Using PBEsol+D3 in SIESTA 5.4.2, we calculated the lattice parameter a and maximum zone-centre phonon frequency without LO shift of 7 crystals with the zinc-blende structure, and the results are listed below. For mean atomic mass, the formula is all that is needed, so this column is not a calculated property.

```
crystal  mean atomic mass (u)  a (Å)  max. phonon at Γ, no LO shift (cm⁻¹)
CdTe                      120   6.46                                   158
InAs                       95   6.08                                   221
InP                        73   5.88                                   305
AlP                        29   5.47                                   450
GaP                        50   5.45                                   368
BP                         21   4.54                                   835
SiC                        20   4.37                                   812
```

The largest lattice parameter a in the table belongs to CdTe (6.46 Å). The smallest lattice parameter a belongs to SiC (4.37 Å). A larger lattice parameter a mostly comes with a higher mean atomic mass in this table, though not in every case. Exceptions exist. Take AlP: its lattice parameter a, 5.47 Å, is larger than that of GaP, 5.45 Å. Yet its mean atomic mass, 29 u, is lower than that of GaP, 50 u. With one element replaced by its heavier group neighbour at each step, the lattice parameter a follows no single trend: BP 4.54 Å, AlP 5.47 Å, GaP 5.45 Å, InP 5.88 Å.